## Maximum atomic spin moment, density of states near the Fermi level and substitution energy for point defects in crystals that contain chromium

Below are 9 point defects in crystals that contain chromium with their maximum atomic spin moment, density of states near the Fermi level and substitution energy. Each value was computed in VASP at the PBEsol level.

```
crystal,crystal structure,defect,max. spin moment of an atom (μB),DOS within 0.4 eV of the Fermi level (states/eV per atom),substitution energy (eV)
TaCrO4,Cmmm,"W-doped, cell of 24 atoms",2.74,0.20,2.7
CrN,rock salt,"Zr-doped, cell of 32 atoms",2.08,0.92,-2.6
Mn2CrTe3,C2/m,"Bi-doped, cell of 24 atoms",3.88,0.53,1.0
TiCrN2,P4/mmm,"Co-doped, cell of 32 atoms",2.43,0.45,1.4
CrNiSe2,P-3m1,"Bi-doped, cell of 36 atoms",2.82,0.65,1.6
Ti3CrN4,P4/mmm,"Cl-doped, cell of 32 atoms",2.22,0.41,3.9
MnCrAs,P4/nmm,"Zn-doped, cell of 24 atoms",2.81,0.86,0.6
BaCr2As2,I4/mmm,"Mn-doped, cell of 25 atoms",2.35,0.88,-0.4
Cr2FeS4,spinel,"Ti-doped, cell of 28 atoms",2.70,0.60,-1.7
```

- Plotted against the maximum atomic spin moment, the substitution energy shows no clear pattern.
- W-doped TaCrO4 and Ti-doped Cr2FeS4 have nearly the same maximum atomic spin moment, 2.74 μB and 2.70 μB. Their substitution energy differs clearly: 2.7 eV against −1.7 eV.
- Among the 3 crystals that contain nitrogen, the mean maximum atomic spin moment is 2.24 μB. Among the others it is 2.88 μB.
- Top of the range in maximum atomic spin moment: Bi-doped Mn2CrTe3, 3.88 μB. Bottom: Zr-doped CrN, 2.08 μB.